### Results for point defects in crystals that contain hafnium: outward shift of the neighbours, density of states near the Fermi level and maximum shift of a host atom

This table holds outward shift of the neighbours, density of states near the Fermi level and maximum shift of a host atom for 15 point defects in crystals that contain hafnium. The values come from r2SCAN calculations run in VASP 6.6.1.

<table>
<tr><th>crystal</th><th>crystal structure</th><th>defect</th><th>mean outward shift of neighbours (Å)</th><th>DOS within 0.4 eV of the Fermi level (states/eV per atom)</th><th>max. shift of a host atom (Å)</th></tr>
<tr><td>Hf4C3N</td><td>Pm-3m</td><td>N-on-C antisite, cell of 32 atoms</td><td>0.016</td><td>0.17</td><td>0.02</td></tr>
<tr><td>Hf2Ti3CN4</td><td>R3m</td><td>N-on-C antisite, cell of 40 atoms</td><td>0.013</td><td>0.35</td><td>0.03</td></tr>
<tr><td>HfTi3N4</td><td>Pm-3m</td><td>Ti-on-Hf antisite, cell of 32 atoms</td><td>-0.026</td><td>0.41</td><td>0.04</td></tr>
<tr><td>HfTi2N3</td><td>P-3m1</td><td>Ti-on-Hf antisite, cell of 24 atoms</td><td>-0.020</td><td>0.38</td><td>0.05</td></tr>
<tr><td>ZrHfTiN3</td><td>P3m1</td><td>Ti-on-Hf antisite, cell of 24 atoms</td><td>-0.011</td><td>0.36</td><td>0.06</td></tr>
<tr><td>HfNbCN</td><td>R3m</td><td>N vacancy, cell of 27 atoms</td><td>0.058</td><td>0.34</td><td>0.08</td></tr>
<tr><td>Zr2HfTiN4</td><td>Pmm2</td><td>N vacancy (site 1 of 4), cell of 31 atoms</td><td>0.056</td><td>0.38</td><td>0.08</td></tr>
<tr><td>HfNb3Al2C2</td><td>P3m1</td><td>Al vacancy (next to 6 Al and 6 Nb), cell of 31 atoms</td><td>-0.017</td><td>0.37</td><td>0.08</td></tr>
<tr><td>Hf4CN3</td><td>Pm-3m</td><td>Hf vacancy (next to 2 C and 4 N), cell of 31 atoms</td><td>0.078</td><td>0.21</td><td>0.08</td></tr>
<tr><td>Hf2TiCN2</td><td>P-3m1</td><td>Ti vacancy, cell of 23 atoms</td><td>0.107</td><td>0.20</td><td>0.11</td></tr>
<tr><td>Hf2Cu</td><td>I4/mmm</td><td>Cu vacancy, cell of 26 atoms</td><td>0.017</td><td>0.55</td><td>0.11</td></tr>
<tr><td>HfTiCN</td><td>R3m</td><td>Ti vacancy, cell of 27 atoms</td><td>0.118</td><td>0.19</td><td>0.14</td></tr>
<tr><td>HfBe2</td><td>P6/mmm</td><td>Be vacancy, cell of 35 atoms</td><td>0.098</td><td>0.49</td><td>0.19</td></tr>
<tr><td>ZrHfBe10</td><td>P6/mmm</td><td>Hf-on-Be antisite (site 2 of 3), cell of 36 atoms</td><td>0.194</td><td>0.25</td><td>0.20</td></tr>
<tr><td>HfSi2</td><td>Cmcm</td><td>Hf-on-Si antisite (next to 6 Hf and 2 Si), cell of 30 atoms</td><td>0.038</td><td>0.25</td><td>0.24</td></tr>
</table>

The outward shift of the neighbours and the maximum shift of a host atom tend to rise together: a larger outward shift of the neighbours usually comes with a larger maximum shift of a host atom. The tendency does not hold for the Ti vacancy in Hf2TiCN2 and the Hf-on-Si antisite in HfSi2. The outward shift of the neighbours of the Ti vacancy in Hf2TiCN2 is larger, at 0.107 Å against 0.038 Å, but its maximum shift of a host atom is smaller: 0.11 Å against 0.24 Å. A mean maximum shift of a host atom of 0.07 Å holds for the 10 crystals that contain nitrogen, compared with 0.16 Å for the others.